# Computed band gap, formation energy and mean nearest-neighbour distance of crystals of four elements

This data set lists the band gap, formation energy and mean nearest-neighbour distance of 17 crystals of four elements, all calculated with r2SCAN in VASP.

```
crystal     structure  band gap (eV)  formation energy (eV/atom)  mean nearest-neighbour distance (Å)
In4SbAs2P        Cmmm            0.0                     -0.0966                                2.812
PdPtSiGe       Pmc2_1            0.0                     -0.5109                                2.460
Cu2GeSnP4         I-4            0.0                     -0.0601                                2.300
ZrTaSiGe         Pmm2            0.0                     -0.3408                                2.662
HgPb2Te2Se       I4mm            0.0                     -0.3612                                3.041
AlGaIn2Sb4       Amm2            0.2                     -0.2235                                2.719
Al2Ga2PN3          Pm            0.3                     -0.8164                                1.967
SnPb2Te2Se      P-3m1            0.6                     -0.4778                                3.145
Sr2AlBiO6       Fm-3m            0.7                     -2.5091                                2.104
BaCd2AsP         P4mm            0.7                     -0.6427                                2.770
KLiSn4I10        I422            1.7                     -0.8678                                3.084
Li2MnSnS4          Pc            1.9                     -1.1053                                2.411
SrTi2PbO6       Fm-3m            2.3                     -3.0308                                2.126
BaLiCuO2         Imma            2.4                     -1.8429                                1.985
Ti2SnPb3O9       Cmmm            2.7                     -2.2371                                2.100
AlIn3P2O10         P1            3.0                     -2.2695                                1.694
TaBi2AsO8        P2/c            3.8                     -1.8619                                1.873
```

There is a tendency, with some exceptions, for the band gap to be smaller in crystals where the formation energy is higher. Compare BaLiCuO2 with Sr2AlBiO6. Although BaLiCuO2 has the higher formation energy (-1.8429 eV/atom, against -2.5091 eV/atom for Sr2AlBiO6), its band gap of 2.4 eV is larger than the 0.7 eV of Sr2AlBiO6.

The highest formation energy in the table belongs to Cu2GeSnP4, at -0.0601 eV/atom. The lowest belongs to SrTi2PbO6, at -3.0308 eV/atom. If the table is split into the 6 crystals that contain oxygen and the rest, the mean formation energy is -2.2919 eV/atom for the first group and -0.5003 eV/atom for the second.